The table lists the elastic constant C12, shear modulus and volume per atom of 15 crystals that contain beryllium, calculated with PET-OMAD-S in UPET 0.3.1.

```
crystal,structure,C12 (GPa),shear modulus (GPa),volume per atom (Å³)
Be2Pb2As3P,R3m,35.2,28,22.4
YNbBe2SiGe,P-3m1,73.2,110,14.9
YNbBe2Ge2,P-3m1,67.0,105,15.2
Be2PtRu,P4/mmm,168.1,98,10.8
Mg2BeHg2Te5,R3m,30.3,13,31.6
Hf2Be2AlSb,P-6m2,72.7,63,16.1
BeHgS2,P6_3mc,45.2,30,19.1
Be2C,antifluorite,17.4,216,6.7
Zn3BeCd3Se7,R3m,39.9,22,24.0
LiBe2SiGe,P4/nmm,53.6,44,13.9
Be3CdSe2S2,P3m1,45.3,38,18.0
Be5CdSe6,P3m1,42.5,39,18.5
Be3Cd3Se2S4,P3m1,44.0,25,20.1
LiBeAs,P4/nmm,18.7,36,14.1
ZnBeS2,I-42d,64.4,47,16.5
```

There is a tendency for the volume per atom to be smaller where the shear modulus is higher. A departure from this pattern appears for ZnBeS2 and LiBeAs. The shear modulus is higher for ZnBeS2 (47 GPa) than for LiBeAs (36 GPa), yet the volume per atom is larger for ZnBeS2 (16.5 Å³) than for LiBeAs (14.1 Å³). The highest shear modulus in the table belongs to Be2C, at 216 GPa, and the lowest shear modulus to Mg2BeHg2Te5, at 13 GPa. Not all crystals considered here are necessarily possible to make. Some exist only on paper, and calculations of this kind do not decide the question.